### Calculated density of states near the Fermi level and Fermi velocity of crystals of the Cu3Au type

The table lists the density of states near the Fermi level and Fermi velocity of 12 crystals of the Cu3Au type, calculated with LDA in FLEUR. All structures used here had previously been relaxed with PBEsol. Unlike the other columns, the mean atomic mass is fixed by the formula and was not calculated.

```
crystal  DOS within 0.2 eV of the Fermi level (states/eV per atom)  mean atomic mass (u)  mean Fermi velocity (×10⁵ m/s)
VRh3                                                          0.59                    90                             4.9
FeCo3                                                         1.60                    58                             2.4
ZrAl3                                                         0.45                    43                             7.1
ZrIr3                                                         0.69                   167                             5.2
Al3Co                                                         0.38                    35                             5.5
NbRh3                                                         0.55                   100                             5.4
VIr3                                                          0.56                   157                             4.8
TaRh3                                                         0.53                   122                             5.4
Mg3Mn                                                         0.80                    32                             4.3
AlMo3                                                         0.80                    79                             4.4
LuPt3                                                         0.68                   190                             4.0
NbZn3                                                         0.34                    72                             5.5
```

The Fermi velocity ranges from 2.4 ×10⁵ m/s for FeCo3 to 7.1 ×10⁵ m/s for ZrAl3. Where the density of states near the Fermi level is higher, the Fermi velocity is usually lower, although the relation is not strict. Compare ZrIr3 and VIr3: the density of states near the Fermi level is higher for ZrIr3 (0.69 states/eV per atom as opposed to 0.56 states/eV per atom), yet the Fermi velocity of ZrIr3 is higher, at 5.2 ×10⁵ m/s against 4.8 ×10⁵ m/s. Averaged over the 3 crystals that contain aluminium, the Fermi velocity is 5.7 ×10⁵ m/s, compared with 4.7 ×10⁵ m/s for the others.